Calculations with PBEsol in VASP gave the elastic constant C11 and shear modulus shown here for 11 crystals of space group P-4m2.

| crystal | C11 (GPa) | shear modulus (GPa) |
|---|---|---|
| LiInSe2 | 70.28 | 13.7 |
| KYCdN2 | 104.06 | 19.8 |
| AlIn3Sb4 | 78.03 | 21.9 |
| AlGa3Sb4 | 99.09 | 30.7 |
| Mg2ZnCdO4 | 189.78 | 34.1 |
| In2PN | 151.95 | 35.5 |
| AlGa3As2P2 | 148.11 | 46.2 |
| Al2PN | 196.79 | 59.4 |
| Ga2PN | 218.07 | 66.2 |
| AlB3P4 | 300.09 | 104.9 |
| SiC3 | 655.47 | 263.9 |

The table shows a tendency for the shear modulus to be higher in crystals whose elastic constant C11 is higher. An exception is Mg2ZnCdO4: its elastic constant C11 is higher than that of AlGa3As2P2 (189.78 GPa against 148.11 GPa), but its shear modulus is lower (34.1 GPa against 46.2 GPa). In Al2PN 59.4 GPa, Ga2PN 66.2 GPa, In2PN 35.5 GPa, where one element is replaced by members further down its group, the shear modulus rises at some steps and falls at others.